Calculations with PET-MAD-S 1.6 in UPET give the density and volume per atom of the 11 crystals that contain hafnium shown in the table. The mean atomic mass is not a result of the calculations. It follows directly from the chemical formula.

| crystal | structure | density (g/cm³) | volume per atom (Å³) | mean atomic mass (u) |
|---|---|---|---|---|
| HfSn3Se8 | Pm-3m | 6.37 | 25.332 | 97 |
| Hf3SnS8 | R-3m | 5.41 | 23.287 | 76 |
| BaHfNCl | R3m | 7.61 | 19.919 | 91 |
| HfPtSi2 | Pmc2_1 | 10.95 | 16.294 | 107 |
| HfNiGe | Pnma | 11.34 | 15.119 | 103 |
| NaScHf2O6 | Pmm2 | 6.36 | 13.607 | 52 |
| HfNbSi2C4 | P3m1 | 6.13 | 12.721 | 47 |
| HfSi3GeSnN8 | Pm | 5.36 | 12.528 | 40 |
| HfInN2 | P4/nmm | 10.88 | 12.264 | 80 |
| HfAl2CdO6 | P-3m1 | 6.53 | 11.208 | 44 |
| HfVCN | R3m | 10.18 | 10.413 | 64 |

The mean atomic mass and the density tend to rise together: where the mean atomic mass is higher, the density is usually higher too. The trend does not hold for every pair. Hf3SnS8 has the higher mean atomic mass (76 u against 44 u), yet its density is lower than that of HfAl2CdO6 (5.41 g/cm³ against 6.53 g/cm³). Density equals the mean atomic mass divided by the volume per atom. For Hf3SnS8 the volume per atom is 23.287 Å³, for HfAl2CdO6 it is 11.208 Å³. The larger volume of Hf3SnS8 more than offsets its heavier atoms, which makes Hf3SnS8 the less dense crystal. The mean density is 5.71 g/cm³ over the 3 crystals that contain tin and 8.75 g/cm³ over the rest. The density ranges from 5.36 g/cm³ for HfSi3GeSnN8 to 11.34 g/cm³ for HfNiGe.